## Data for crystals that contain indium: bulk modulus and band gap

In the table below, 10 crystals that contain indium are listed together with their bulk modulus and band gap, which were calculated with revPBE+D3(BJ) using SIESTA. The mean atomic mass is included for reference. It is obtained from the formula, not from the calculations.

```
crystal    structure  bulk modulus (GPa)  mean atomic mass (u)  band gap (eV)
InP      zinc blende                  67                    73          0.874
In4AsP3        P-43m                  63                    78          0.599
In2SeS         P-3m1                  36                    85          0.587
In2AsP         P-4m2                  62                    84          0.335
In4SbP3        P-43m                  59                    84          0.184
InAs     zinc blende                  58                    95          0.000
In4Sb3P        P-43m                  48                   107          0.000
InSb     zinc blende                  45                   118          0.000
In3SbP2         P3m1                  56                    88          0.000
In2SbP         P-4m2                  53                    96          0.000
```

In this set, the bulk modulus is highest for InP and lowest for In2SeS, with values of 67 GPa and 36 GPa. For most entries, a higher bulk modulus is accompanied by a lower mean atomic mass. In2SbP and In2SeS run against this tendency. Although In2SbP has the higher bulk modulus (53 GPa, compared with 36 GPa for In2SeS), its mean atomic mass of 96 u is higher than the 85 u of In2SeS. Taken together, the 7 crystals that contain phosphorus give a mean bulk modulus of 58 GPa, the remaining ones a mean of 46 GPa. Along InP 67 GPa, InAs 58 GPa, InSb 45 GPa, where only one element moves down its group, each step is accompanied by a fall in the bulk modulus.